# Results for crystals of space group P2/m that contain palladium: lattice parameter a, net spin moment per atom, formation energy and density of states near the Fermi level

I computed the lattice parameter a, net spin moment per atom, formation energy and density of states near the Fermi level of 6 crystals of space group P2/m that contain palladium at the PBE level with VASP, and the table below summarizes the values.

\begin{tabular}{lrrrr}
\hline
crystal & a (Å) & net moment per atom (μB) & formation energy (eV/atom) & DOS within 0.2 eV of the Fermi level (states/eV per atom) \\
\hline
Ni2PdPt & 4.513 & 0.5 & -0.0064 & 1.6 \\
Fe2CoPd & 4.517 & 1.9 & 0.0708 & 1.0 \\
Fe2Co2NiPd3 & 4.587 & 1.4 & 0.0104 & 0.9 \\
MnFe2CoPd2 & 4.426 & 2.0 & -0.0050 & 0.8 \\
MnFe2Pd3 & 4.614 & 1.8 & -0.0866 & 0.6 \\
Mn5Pd3Pt2 & 6.873 & 2.2 & -0.2632 & 0.4 \\
\hline
\end{tabular}

I obtain the highest formation energy for Fe2CoPd, with 0.0708 eV/atom, and the lowest for Mn5Pd3Pt2, with -0.2632 eV/atom. There is a general tendency for the formation energy to be higher when the density of states near the Fermi level is higher.

This does not hold for Ni2PdPt and Fe2Co2NiPd3. Although the density of states near the Fermi level of Ni2PdPt is higher (1.6 states/eV per atom compared with 0.9 states/eV per atom), its formation energy of -0.0064 eV/atom is lower than the 0.0104 eV/atom of Fe2Co2NiPd3. The 3 crystals that contain cobalt have a mean formation energy of 0.0254 eV/atom, compared with -0.1187 eV/atom for the others.